# Transverse speed of sound and density of crystals that contain germanium

This table covers 10 crystals that contain germanium. For each crystal it gives the transverse speed of sound and density. The values come from calculations with SevenNet-l3i5, run in SevenNet.

| crystal | structure | transverse speed of sound (km/s) | density (g/cm³) |
|---|---|---|---|
| CoW3Si6Ge2 | C2/m | 2.98 | 9.298 |
| Pt4SiGe | Pmc2_1 | 1.00 | 15.710 |
| HfSiGe2N4O2 | P1 | 2.96 | 4.832 |
| SiGeSn2O8 | Pmmm | 4.29 | 6.054 |
| Na4SiGeO6 | Cm | 3.22 | 2.884 |
| Zr3Co3SiGe2 | P-6 | 2.77 | 7.517 |
| LuYMgGe2 | Cmmm | 2.28 | 6.558 |
| SiGe2Sn3 | P3m1 | 1.80 | 5.090 |
| GeSn2N4 | P2_1/m | 2.71 | 5.507 |
| Zn4CdGeO6 | Cm | 2.03 | 5.477 |

No crystal in the table has a density above that of Pt4SiGe, which is 15.710 g/cm³. None has a density below that of Na4SiGeO6, which is 2.884 g/cm³. Knowing the transverse speed of sound of a crystal here says little about its density. The mean density is 4.812 g/cm³ for the 4 crystals that contain oxygen. It is 8.280 g/cm³ for all other crystals.